The table below collects the longitudinal speed of sound and volume per atom of 17 crystals of three elements, all of them calculated with PBE in VASP.

```
crystal    structure  longitudinal speed of sound (km/s)  volume per atom (Å³)
Ag4SeS          Amm2                                 2.3                23.664
TaNbTe8         P422                                 2.9                30.481
Cd4Te3Se       P-43m                                 3.2                34.573
Pb2SeS        P4/mmm                                 3.4                28.616
Ca3SbAs         Pmm2                                 3.8                36.681
In5AsP4          R3m                                 4.5                27.060
CdZnS2          P3m1                                 4.5                23.060
Al2InAs3      Cmc2_1                                 5.0                25.313
MgZn2N2        P-3m1                                 6.1                11.268
ZrHf3N4         Cmmm                                 6.2                11.782
Al5Ni3Cu2     P4/mmm                                 6.3                12.576
Al2AsP          P3m1                                 6.6                22.154
TaMoC2        P4/mmm                                 7.1                10.843
LiMgP           Pnma                                 7.1                15.876
YCoO3           Pnma                                 7.2                10.476
Mg3ZnO4         R-3m                                 8.1                 9.736
TaVB4           Immm                                 8.2                 8.628
```

The highest longitudinal speed of sound in the table belongs to TaVB4 and the lowest to Ag4SeS, the two values being 8.2 km/s and 2.3 km/s. The longitudinal speed of sound broadly moves against the volume per atom, so that crystals whose volume per atom is larger tend to have a longitudinal speed of sound that is lower. The tendency does not hold everywhere. Compared with Ag4SeS, Ca3SbAs has the larger volume per atom (36.681 Å³ against 23.664 Å³) but a longitudinal speed of sound that is higher, 3.8 km/s against 2.3 km/s. The tendency is broken as well by Al2AsP and MgZn2N2. Of the two, Al2AsP has the larger volume per atom (22.154 Å³ against 11.268 Å³), whereas its longitudinal speed of sound is higher: 6.6 km/s for Al2AsP and 6.1 km/s for MgZn2N2.